Below are the work function, density of states near the Fermi level and mean nearest-neighbour distance of 10 films with (111) faces. None of these numbers are measured. They come from PBE calculations done in GPAW 26.7.0.

| crystal | crystal structure | film | work function (eV) | DOS within 0.2 eV of the Fermi level (states/eV per atom) | mean nearest-neighbour distance (Å) |
|---|---|---|---|---|---|
| K(111) | bcc | 21.4 Å | 2.2 | 0.872 | 4.4678 |
| Mg2AgAu(111) | – | 7 Å, Mg at the surface | 4.0 | 0.397 | 2.9209 |
| Mg2Zr9Al(111) | – | 8 Å, Mg at the surface | 4.1 | 1.580 | 2.9990 |
| W(111) | bcc | 5.5 Å | 4.2 | 0.801 | 2.5542 |
| PtSn2(111) | fluorite | 7.6 Å | 4.2 | 0.526 | 2.8047 |
| Ag(111) | fcc | 14.4 Å | 4.4 | 0.292 | 2.9173 |
| Ti(111) | fcc | 14.2 Å | 4.5 | 1.887 | 2.8241 |
| NiSi2(111) | fluorite | 9.4 Å | 4.5 | 0.345 | 2.3319 |
| CuAu(111) | – | 8 Å, Au at the surface | 4.9 | 0.283 | 2.5540 |
| Pd(111) | fcc | 9.1 Å | 5.3 | 2.314 | 2.7822 |

Crystals with a larger mean nearest-neighbour distance tend to have a smaller work function, though this is a tendency rather than a strict rule. An example that does not fit is Ti(111) against W(111): 2.8241 Å against 2.5542 Å in mean nearest-neighbour distance, but 4.5 eV against 4.2 eV in work function, so the work function of Ti(111) is larger. Of all the entries, Pd(111) comes out with the largest work function (5.3 eV) and K(111) with the smallest (2.2 eV).